The table below lists the mean nearest-neighbour distance, bulk modulus and Poisson's ratio of 18 crystals that contain cobalt, calculated with MACE-MPA-0 in MACE 0.3.16.

```
crystal,structure,mean nearest-neighbour distance (Å),bulk modulus (GPa),Poisson's ratio
CoNiSiGe,Pmmm,2.4419,176,0.433
CoNi6Pt,P4/mmm,2.4973,222,0.304
CoRu2Sn,Heusler,2.6676,199,0.334
Lu2CoRu5B4,Cmmm,2.2853,207,0.310
Hf2VCo,P4/mmm,2.7745,121,0.298
Al2Co3Ni2Cu3,Pm,2.4735,156,0.314
TaCo6Mo,P4/mmm,2.5397,228,0.274
Fe2CoNi4Pd,P4/mmm,2.5113,194,0.299
BaCo2AsPO8,R3,1.8095,67,0.266
CoRh,P3m1,2.5583,228,0.280
Ti3AlCo4,Im-3m,2.5473,165,0.336
CoCu3Ag,Imm2,2.5438,127,0.341
CoTc,C2/m,2.5396,270,0.323
InFeCo2,P4/mmm,2.5392,146,0.285
MnFe2Co,Pmmm,2.4675,165,0.284
CrCo2NiB4,Pm,1.9687,269,0.304
CoSb2,Pa-3,2.5699,99,0.331
Nb8FeCoSi2,P422,2.5816,200,0.310
```

The bulk modulus is highest for CoTc, where it reaches 270 GPa, and lowest for BaCo2AsPO8, where it comes to 67 GPa. The bulk modulus does not appear to follow the mean nearest-neighbour distance in any clear way across this table. A similar mean nearest-neighbour distance does not guarantee a similar bulk modulus. For TaCo6Mo and InFeCo2 the mean nearest-neighbour distance is 2.5397 Å and 2.5392 Å, but the bulk modulus is 228 GPa and 146 GPa.